### The ionisation energy, minimum direct gap and electron affinity of films with (110) faces

This section collects the ionisation energy, minimum direct gap and electron affinity of 6 films with (110) faces. Every value was obtained from PBE+D3 calculations carried out in GPAW. The crystal structures used here had been relaxed beforehand with LDA.

| crystal | crystal structure | film | ionisation energy (eV) | minimum direct gap (eV) | electron affinity (eV) |
|---|---|---|---|---|---|
| BP(110) | – | 8 Å, P at the surface | 5.636 | 1.08 | 5.2 |
| LiSi2N3(110) | Cmc2_1 | 4.6 Å | 5.224 | 3.48 | 1.9 |
| B5As2P3(110) | – | 8 Å, As at the surface | 5.176 | 1.33 | 4.8 |
| InP(110) | zinc blende | 10.3 Å | 5.101 | 1.32 | 4.0 |
| InAs(110) | zinc blende | 4.3 Å | 5.038 | 1.59 | 3.5 |
| B5P3N2(110) | – | 8 Å, N at the surface | 5.013 | 0.89 | 4.5 |

Among all entries, the largest minimum direct gap is found for LiSi2N3(110) and the smallest minimum direct gap for B5P3N2(110), with values of 3.48 eV and 0.89 eV respectively. On the whole, the electron affinity runs against the minimum direct gap, with crystals of larger minimum direct gap mostly showing a smaller electron affinity. The trend does not hold for every pair. For BP(110) the minimum direct gap is 1.08 eV, larger than the 0.89 eV of B5P3N2(110), but the electron affinity of BP(110) is 5.2 eV, which is larger than the 4.5 eV found for B5P3N2(110). Taking the 3 crystals that contain boron as one group, their mean minimum direct gap comes to 1.10 eV, against 2.13 eV for all other crystals in the table.